# Density of states near the Fermi level, surface energy and mean nearest-neighbour distance of films that contain lead

For 8 films that contain lead, the table gives the density of states near the Fermi level, surface energy and mean nearest-neighbour distance as calculated with r2SCAN. The calculations were run in the unnamed code.

```
crystal           crystal structure    film  DOS within 0.2 eV of the Fermi level (states/eV per atom)  surface energy (J/m²)  mean nearest-neighbour distance (Å)
YScPb(100)                   I4/mmm   6.7 Å                                                        1.2                   1.26                                3.128
ThPb(11-20)                    R-3m   5.2 Å                                                        0.9                   0.93                                3.327
RhPb(10-10)                  P6/mmm   6.5 Å                                                        0.7                   1.17                                2.728
YPb3(111)                Cu3Au type  14.1 Å                                                        0.6                   0.42                                3.241
SiSn2Pb(11-20)                  R3m   6.7 Å                                                        0.5                   0.69                                2.718
PbBi(110)                    P4/mmm   5.0 Å                                                        0.4                   0.23                                3.205
NaPb3(111)               Cu3Au type  14.0 Å                                                        0.4                   0.34                                3.366
Si3Sn2Pb3(11-20)               P3m1   6.6 Å                                                        0.3                   0.25                                2.667
```

As a rule, a higher density of states near the Fermi level goes with a higher surface energy in this table, with some exceptions. This does not hold for ThPb(11-20) and RhPb(10-10). Although ThPb(11-20) has a higher density of states near the Fermi level, 0.9 states/eV per atom against 0.7 states/eV per atom, its surface energy of 0.93 J/m² is lower than the 1.17 J/m² of RhPb(10-10). Of all the crystals here, YScPb(100) has the highest density of states near the Fermi level (1.2 states/eV per atom), while Si3Sn2Pb3(11-20) has the lowest (0.3 states/eV per atom).